## Effective hole mass and volume per atom in crystals of space group C2/m that contain sulfur

This entry lists 11 crystals of space group C2/m that contain sulfur together with their effective hole mass and volume per atom, which I obtained from PBE calculations in GPAW.

| crystal | hole mass (mₑ) | volume per atom (Å³) |
|---|---|---|
| TlBiSeS | 0.199 | 29.12 |
| BiSbTe2S | 0.423 | 33.70 |
| HfTi3S2O6 | 0.445 | 13.09 |
| TiZnTl2S4 | 0.559 | 22.24 |
| Na2LaLuS4 | 0.660 | 23.98 |
| CsLiAu2S2 | 1.087 | 32.91 |
| AgPS3 | 1.276 | 25.33 |
| RbAu3S2 | 1.467 | 29.97 |
| CsLi2AuS2 | 1.631 | 32.88 |
| NaAu3S2 | 1.847 | 24.88 |
| InCdS2Br | 2.312 | 25.27 |

BiSbTe2S has the largest volume per atom in the table, 33.70 Å³, and HfTi3S2O6 the smallest, 13.09 Å³. There is no clear tendency linking the volume per atom to the effective hole mass among these crystals. Averaged over the 4 crystals that contain gold, the volume per atom is 30.16 Å³. For the rest it is 24.68 Å³.